For 13 crystals of space group P-4m2 that contain gallium, band gaps were computed with GPAW 26.7.0 at the r2SCAN level and are collected below. Before the present calculations, each structure was relaxed with PBE. Unlike the other columns, the mean atomic mass comes from the formula alone. These results do not establish that every crystal listed can be made, and some are known only from calculations.

| crystal | mean atomic mass (u) | band gap (eV) |
|---|---|---|
| GaInSb2 | 107.0 | 0.00 |
| Ga4BiSb3 | 106.6 | 0.00 |
| Al2Ga4Bi3P3 | 87.7 | 0.00 |
| GaAlSb2 | 85.1 | 0.68 |
| Ga2Fe3Mo3C2 | 61.9 | 0.00 |
| GaAlAs2 | 61.6 | 1.36 |
| GaInP2 | 61.6 | 1.20 |
| NbV5Ga2 | 60.9 | 0.00 |
| Al2Ga4As3P3 | 54.2 | 1.61 |
| Cr3Ga2Fe3C2 | 48.7 | 0.00 |
| Al2GaInP4 | 45.3 | 1.93 |
| GaAlP2 | 39.7 | 1.94 |
| GaAlN2 | 31.2 | 3.28 |

- Band gap decreases monotonically along GaAlN2 3.28 eV, GaAlP2 1.94 eV, GaAlAs2 1.36 eV, GaAlSb2 0.68 eV, where a single element moves down its group.
- Crystals with a larger band gap tend to have a lower mean atomic mass.
- This does not hold for GaAlSb2 and NbV5Ga2: GaAlSb2 has the larger band gap (0.68 eV against 0.00 eV), but its mean atomic mass is higher (85.1 u against 60.9 u).